The table covers 6 crystals of two elements. Its columns give the Drude plasma energy and product of resistivity and mean free path, as calculated with r2SCAN+rVV10 in VASP. The geometries come from an earlier relaxation with PBEsol. Unlike the other values, the mean atomic mass follows directly from the formula.

| crystal | Drude plasma energy (eV) | mean atomic mass (u) | resistivity × mean free path (×10⁻¹⁶ Ω m²) |
|---|---|---|---|
| NiRu (CsCl type) | 7.9 | 79.88 | 4.5 |
| AgPt (WC type) | 7.3 | 151.48 | 8.5 |
| AlNi (CsCl type) | 7.3 | 42.84 | 7.3 |
| AgPt (P4/mmm) | 7.1 | 151.48 | 8.6 |
| AlAg (WC type) | 6.7 | 67.43 | 13.3 |
| ZrAl (P4/mmm) | 5.5 | 59.10 | 9.6 |

The Drude plasma energy and the product of resistivity and mean free path tend to move in opposite directions. A higher Drude plasma energy usually goes with a smaller product of resistivity and mean free path. Compare AlAg and ZrAl. The Drude plasma energy is 6.7 eV for AlAg and 5.5 eV for ZrAl. The product of resistivity and mean free path is 13.3 ×10⁻¹⁶ Ω m² for AlAg and 9.6 ×10⁻¹⁶ Ω m² for ZrAl. So AlAg has the higher Drude plasma energy but the larger product of resistivity and mean free path. The 3 crystals that contain aluminium have a mean Drude plasma energy of 6.5 eV. The others have a mean of 7.4 eV. The Drude plasma energy of NiRu is 7.9 eV. This is the highest value in the table. The Drude plasma energy of ZrAl is the lowest, at 5.5 eV.